Lattice parameter a and Fermi velocity for crystals of the NiAs type: calculated values

We computed lattice parameter a and Fermi velocity with r2SCAN-L in VASP for 6 crystals of the NiAs type, and the table gives the results.

| crystal | a (Å) | mean Fermi velocity (×10⁵ m/s) |
|---|---|---|
| AuPb | 4.6006 | 11.294 |
| AuSn | 4.3906 | 11.315 |
| PdTe | 4.1965 | 5.352 |
| AlSb | 4.1277 | 7.911 |
| AuSi | 3.9063 | 8.696 |
| NbN | 2.9753 | 4.228 |

On the whole, the lattice parameter a follows the Fermi velocity: a crystal with a higher Fermi velocity usually has a larger lattice parameter a. The tendency does not hold for AuSi and PdTe. The Fermi velocity is 8.696 ×10⁵ m/s for AuSi and 5.352 ×10⁵ m/s for PdTe, while the lattice parameter a is 3.9063 Å and 4.1965 Å respectively, so the lattice parameter a of AuSi is smaller. The Fermi velocity runs from 4.228 ×10⁵ m/s for NbN up to 11.315 ×10⁵ m/s for AuSn.